**Single layers that contain selenium: mean nearest-neighbour distance and minimum direct gap**

Below are the mean nearest-neighbour distance and minimum direct gap of 10 single layers that contain selenium. All values come from PBEsol calculations run in the unnamed plane-wave code.

| crystal | mean nearest-neighbour distance (Å) | minimum direct gap (eV) |
|---|---|---|
| ScInTeSe2 | 2.74 | 1.02 |
| As6Te4Se4S | 2.70 | 0.94 |
| Sc2In2Te5Se | 2.81 | 0.31 |
| Ga2SbAsTe3Se3 | 2.54 | 0.62 |
| Sb6Te4Se4S | 2.88 | 0.91 |
| HfSeS | 2.59 | 0.93 |
| BiSb3Te5Se | 2.95 | 0.89 |
| Sc6Te4Se4S | 2.71 | 0.94 |
| GaSb3Te5Se | 2.82 | 0.57 |
| Bi6Te4Se4S | 2.96 | 1.14 |

At 1.14 eV, the minimum direct gap of Bi6Te4Se4S is the largest in the set, while Sc2In2Te5Se comes lowest with 0.31 eV. No clear connection between mean nearest-neighbour distance and minimum direct gap appears in these results. For the rest of the table the mean minimum direct gap is 0.68 eV, whereas the 5 crystals that contain sulfur average 0.97 eV.